**Computed volume per atom and formation energy of crystals that contain sulfur**

The table lists the volume per atom and formation energy of 13 crystals that contain sulfur, which we calculate with PBEsol in Quantum ESPRESSO 7.5.

| crystal | volume per atom (Å³) | formation energy (eV/atom) |
|---|---|---|
| Zr2SN2 (P6_3/mmc) | 14.213 | -1.873 |
| Cu3AsSe3S (R3m) | 18.740 | -0.015 |
| K2ZrWS6 (P4/mmm) | 22.831 | -0.944 |
| Y8Te3SO8 (P4/mmm) | 18.056 | -3.066 |
| CdCu2GeSe2S2 (C2) | 20.900 | -0.375 |
| BeCdSeS (R3m) | 20.675 | -0.683 |
| Mn2FeSe2S (P3m1) | 15.720 | -0.251 |
| Sr2ZrTiS6 (P4/mmm) | 22.664 | -1.642 |
| BaS (NiAs type) | 32.040 | -2.034 |
| NaS3N (R-3c) | 18.228 | 0.033 |
| InAuS2 (R-3m) | 23.443 | -0.383 |
| Zn2Cd2SO3 (P4/mmm) | 13.211 | -0.893 |
| CuInS2 (I-42d) | 20.707 | -0.520 |

In this table the volume per atom and the formation energy show no clear relation. Averaging over the 4 crystals that contain selenium, we obtain a formation energy of -0.331 eV/atom. The remaining crystals average -1.258 eV/atom.